# Maximum shift of a host atom, gap between filled and empty levels and defect formation energy of point defects in crystals that contain selenium

The following table holds calculated maximum shift of a host atom, gap between filled and empty levels and defect formation energy for 6 point defects in crystals that contain selenium. Quantum ESPRESSO was used with PBE for all of them.

```
crystal     crystal structure                                                                     defect  max. shift of a host atom (Å)  gap between filled and empty levels (eV)  defect formation energy (eV)
CdHgSeS                  P3m1                                               Cd vacancy, cell of 35 atoms                           0.21                                     0.000                           3.2
ZnSe                 wurtzite                                        Zn-on-Se antisite, cell of 36 atoms                           0.12                                     0.000                           2.8
ZnHgSeS                   R3m                                         Se-on-S antisite, cell of 28 atoms                           0.11                                     0.100                           0.1
Mg2Cd2SeS3               Cmmm    O interstitial, −1% biaxial strain in the (010) plane, cell of 33 atoms                           0.70                                     0.824                          -0.8
Zn2SeS                  P-4m2  Se-on-S antisite, +3% biaxial strain in the (001) plane, cell of 32 atoms                           0.09                                     1.274                           0.2
GeSe2                   I-42d                                           O interstitial, cell of 25 atoms                           0.65                                     1.480                          -0.7
```

No crystal in the table has a defect formation energy above that of the Cd vacancy in CdHgSeS, which is 3.2 eV. No crystal has one below that of the O interstitial in Mg2Cd2SeS3, which is -0.8 eV. As a rule, a higher defect formation energy goes with a smaller gap between filled and empty levels in this table. Compare the Se-on-S antisite in Zn2SeS with the Se-on-S antisite in ZnHgSeS. The Se-on-S antisite in Zn2SeS has a defect formation energy of 0.2 eV, the Se-on-S antisite in ZnHgSeS one of 0.1 eV. Still, the Se-on-S antisite in Zn2SeS has a larger gap between filled and empty levels, with 1.274 eV against 0.100 eV.

Defects are treated as neutral. The reference for exchanged atoms is the pure elements.